# Crystals that contain sulfur, formation energy, Poisson's ratio, elastic constant C44 and transverse speed of sound

The table holds 10 crystals that contain sulfur with their formation energy, Poisson's ratio, elastic constant C44 and transverse speed of sound, all calculated with SevenNet-l3i5+D3(BJ) using SevenNet 0.13.0.

```json
[
  {"crystal": "BaSrSO (R3m)", "formation energy (eV/atom)": -2.41, "Poisson's ratio": 0.272, "C44 (GPa)": 40.66, "transverse speed of sound (km/s)": 2.5},
  {"crystal": "Cs2CdS2O6 (R-3m)", "formation energy (eV/atom)": -1.61, "Poisson's ratio": 0.284, "C44 (GPa)": 15.40, "transverse speed of sound (km/s)": 1.9},
  {"crystal": "Mg4Al6SO12 (I-43m)", "formation energy (eV/atom)": -2.85, "Poisson's ratio": 0.320, "C44 (GPa)": 49.89, "transverse speed of sound (km/s)": 4.0},
  {"crystal": "Ba2Hf7S16 (R-3)", "formation energy (eV/atom)": -1.75, "Poisson's ratio": 0.322, "C44 (GPa)": 33.01, "transverse speed of sound (km/s)": 2.3},
  {"crystal": "ZnS (P6_3mc)", "formation energy (eV/atom)": -0.88, "Poisson's ratio": 0.330, "C44 (GPa)": 25.07, "transverse speed of sound (km/s)": 2.7},
  {"crystal": "Zn2AlAgS4 (I-42m)", "formation energy (eV/atom)": -0.84, "Poisson's ratio": 0.365, "C44 (GPa)": 30.97, "transverse speed of sound (km/s)": 2.4},
  {"crystal": "Mg3Cd3Se5S (P3m1)", "formation energy (eV/atom)": -0.91, "Poisson's ratio": 0.370, "C44 (GPa)": 12.62, "transverse speed of sound (km/s)": 1.8},
  {"crystal": "GaInS3 (R32)", "formation energy (eV/atom)": -0.63, "Poisson's ratio": 0.386, "C44 (GPa)": 13.04, "transverse speed of sound (km/s)": 2.1},
  {"crystal": "CdS (wurtzite)", "formation energy (eV/atom)": -0.68, "Poisson's ratio": 0.399, "C44 (GPa)": 10.77, "transverse speed of sound (km/s)": 1.6},
  {"crystal": "GaInS3 (R3c)", "formation energy (eV/atom)": -0.63, "Poisson's ratio": 0.413, "C44 (GPa)": 6.29, "transverse speed of sound (km/s)": 1.7}
]
```

Where the Poisson's ratio is higher, the formation energy is usually higher too. The rule is not strict. Compare Mg4Al6SO12 and BaSrSO. The Poisson's ratio of Mg4Al6SO12 is higher (0.320 against 0.272), and still its formation energy is lower (-2.85 eV/atom against -2.41 eV/atom). I split the table: the 3 crystals that contain oxygen average -2.29 eV/atom in formation energy, the remaining ones -0.90 eV/atom.